This memo collects calculated maximum zone-centre phonon frequency without LO shift, lattice parameter a and formation energy for 14 crystals of the WC type. The calculations were run with PBEsol in GPAW 26.7.0.

\begin{tabular}{lrrr}
\hline
crystal & max. phonon at Γ, no LO shift (cm⁻¹) & a (Å) & formation energy (eV/atom) \\
\hline
ZnPb & 142 & 3.547 & 0.23 \\
SrLa & 108 & 3.853 & 0.17 \\
CuIr & 250 & 2.653 & 0.16 \\
AlHg & 210 & 3.206 & 0.13 \\
CdPb & 101 & 3.380 & 0.08 \\
HgPb & 90 & 3.423 & 0.00 \\
ZrHf & 136 & 3.173 & 0.00 \\
VAl & 369 & 2.736 & -0.15 \\
TaAl & 335 & 2.910 & -0.18 \\
LiPb & 347 & 3.394 & -0.25 \\
TiAl & 346 & 2.848 & -0.26 \\
MoP & 412 & 3.210 & -0.76 \\
TaP & 368 & 3.287 & -1.02 \\
TiS & 389 & 3.223 & -1.65 \\
\hline
\end{tabular}

In most cases, a higher formation energy goes together with a lower maximum zone-centre phonon frequency without LO shift. One exception: ZnPb has a higher formation energy than HgPb (0.23 eV/atom against 0.00 eV/atom), while the maximum zone-centre phonon frequency without LO shift of ZnPb is higher (142 cm⁻¹ against 90 cm⁻¹). For ZnPb 0.23 eV/atom, CdPb 0.08 eV/atom, HgPb 0.00 eV/atom, where a single element moves down its group, the formation energy goes down at each step.